Here are 8 crystals that contain hafnium with their formation energy, density and volume per atom. These values come from SevenNet-0 calculations run in SevenNet. The mean atomic mass is listed for reference. It is fixed by the composition, not computed.

| crystal | structure | formation energy (eV/atom) | density (g/cm³) | volume per atom (Å³) | mean atomic mass (u) |
|---|---|---|---|---|---|
| ZrHfSi2O8 | Immm | -2.89 | 6.0 | 10.41 | 37.8 |
| HfSiO4 | Fmmm | -3.05 | 3.1 | 23.96 | 45.1 |
| HfAl8Co4 | I4/mmm | -0.55 | 5.8 | 13.79 | 48.5 |
| BaSrHfTiO6 | Cm | -3.28 | 6.6 | 13.86 | 54.7 |
| Sr2HfRuO6 | I4/m | -2.60 | 6.9 | 13.23 | 55.1 |
| ZrHfO4 | I4_1/a | -3.44 | 8.0 | 11.52 | 55.6 |
| HfSnO4 | P2_1/c | -2.61 | 7.9 | 12.69 | 60.2 |
| Hf2Ta3CrSb2 | Pm | -0.05 | 13.1 | 18.98 | 149.4 |

In this table I can't see any clear relation between formation energy and volume per atom. The largest volume per atom in the table belongs to HfSiO4 (23.96 Å³). The smallest belongs to ZrHfSi2O8 (10.41 Å³).